## Crystals of space group Pm that contain silicon compared by densities of states near the Fermi level

For 14 crystals of space group Pm that contain silicon, the table gives the densities of states near the Fermi level as calculated with WC in FLEUR. Before these calculations, we relax the crystal structures with r2SCAN. The formula fixes the mean atomic mass, so no calculation enters it.

| crystal | DOS within 0.2 eV of the Fermi level (states/eV per atom) | mean atomic mass (u) |
|---|---|---|
| Ni3RuSi4 | 0.22 | 48.7 |
| Ni2Ir2SiGe3 | 0.26 | 93.5 |
| ZrHf2TiSi4 | 0.26 | 76.1 |
| Ni3IrSi4 | 0.27 | 60.1 |
| Ni3PdSi3Ge | 0.28 | 54.9 |
| Hf2NiPtSi4 | 0.28 | 90.4 |
| CoNi2PtSi4 | 0.28 | 60.5 |
| CoNiPt2Si4 | 0.30 | 77.5 |
| HfTi3Si3Ge | 0.30 | 59.9 |
| Ni2Ru2SiGe3 | 0.35 | 70.7 |
| Ni2Pt2SiGe3 | 0.36 | 94.2 |
| Ti2PdPtSi4 | 0.44 | 63.7 |
| Ti3TaSi3Ge | 0.48 | 60.2 |
| Hf2TiNiSi4 | 0.52 | 72.0 |

The density of states near the Fermi level is highest for Hf2TiNiSi4 and lowest for Ni3RuSi4: 0.52 states/eV per atom against 0.22 states/eV per atom. Here the mean atomic mass gives no clear guide to the density of states near the Fermi level.